**Drude plasma energy, transverse speed of sound and density of states near the Fermi level of crystals of three elements**

For 6 crystals of three elements I computed the Drude plasma energy, transverse speed of sound and density of states near the Fermi level with PBE. The calculations were carried out in VASP, and the table summarizes the results.

\begin{tabular}{lrrrr}
\hline
crystal & structure & Drude plasma energy (eV) & transverse speed of sound (km/s) & DOS within 0.2 eV of the Fermi level (states/eV per atom) \\
\hline
Al3PN2 & P3m1 & 2.330 & 4.596 & 0.111 \\
LaAl3Ni & I4mm & 4.294 & 3.140 & 0.553 \\
Al3NiCu & P3m1 & 5.633 & 4.149 & 0.203 \\
LaSn2Pb & P4/mmm & 6.446 & 1.699 & 0.651 \\
Al2CoIr & Heusler & 4.239 & 3.052 & 0.416 \\
Al2CuAg & Imm2 & 6.622 & 2.398 & 0.256 \\
\hline
\end{tabular}

The transverse speed of sound ranges from 1.699 km/s for LaSn2Pb to 4.596 km/s for Al3PN2. The transverse speed of sound and the density of states near the Fermi level broadly run against each other in this table. A higher transverse speed of sound usually comes with a lower density of states near the Fermi level. I find a departure from this tendency in LaAl3Ni and Al2CuAg. The transverse speed of sound is 3.140 km/s for LaAl3Ni and 2.398 km/s for Al2CuAg, so it is higher for LaAl3Ni, yet the density of states near the Fermi level of LaAl3Ni, 0.553 states/eV per atom, is higher than the 0.256 states/eV per atom of Al2CuAg.